### Films with (11-20) faces, calculated minimum direct gap, ionisation energy and electron affinity

Calculations with LDA in VASP 6.6.1 were carried out for 8 films with (11-20) faces. The table lists the resulting minimum direct gap, ionisation energy and electron affinity.

```
crystal          crystal structure             film  minimum direct gap (eV)  ionisation energy (eV)  electron affinity (eV)
SrHfN2(11-20)                 R-3m            8.2 Å                      0.4                    2.83                     2.5
GeSn(11-20)                   R-3m  6.4 Å, H-capped                      1.1                    4.79                     4.0
ZnSiN2(11-20)                  R3m            9.1 Å                      1.2                    5.64                     4.4
CaBe2As2(11-20)              P-3m1           11.4 Å                      1.5                    4.13                     3.2
Si2Ge3Sn(11-20)               P3m1  4.0 Å, H-capped                      2.0                    5.08                     3.1
ScInO3(11-20)                  R3c           10.7 Å                      2.4                    6.84                     4.5
K2BrCl(11-20)                 R-3m            4.4 Å                      4.3                    6.06                     1.8
Sr2CaF6(11-20)               P-3m1            5.9 Å                      5.5                    6.62                     1.1
```

Crystals with a larger minimum direct gap generally had a higher ionisation energy as well. CaBe2As2(11-20) and GeSn(11-20) went against this trend. CaBe2As2(11-20) had the larger minimum direct gap of the two (1.5 eV against 1.1 eV), yet its ionisation energy was lower: 4.13 eV against 4.79 eV.